The table below lists outward shift of the neighbours, maximum atomic spin moment and maximum gap near the Fermi level for 6 point defects in crystals that contain lutetium. All values were calculated with PBE in the unnamed plane-wave code.

```
crystal    crystal structure                                      defect  mean outward shift of neighbours (Å)  max. spin moment of an atom (μB)  max. gap near the Fermi level (eV)
LuGaIn2O6                 R3                Ga vacancy, cell of 39 atoms                                 0.261                               0.3                                 1.8
LuVO4               I4_1/amd                 V vacancy, cell of 35 atoms                                 0.093                               1.0                                 1.8
RbLuSO                   R3m                Lu vacancy, cell of 27 atoms                                 0.590                               0.3                                 2.2
Lu2TaNbO8                 P2  Lu vacancy (site 1 of 2), cell of 23 atoms                                 0.171                               0.4                                 3.1
LuAl2GaO6                 R3  Al vacancy (site 2 of 2), cell of 39 atoms                                 0.258                               0.4                                 3.6
LuYAl2O6                Imm2                Al vacancy, cell of 39 atoms                                 0.120                               0.4                                 4.5
```

Outward shift of the neighbours and maximum atomic spin moment mostly move in opposite directions. Where the outward shift of the neighbours is larger, the maximum atomic spin moment is usually smaller. The largest outward shift of the neighbours belongs to the Lu vacancy in RbLuSO, with 0.590 Å. The smallest belongs to the V vacancy in LuVO4, with 0.093 Å.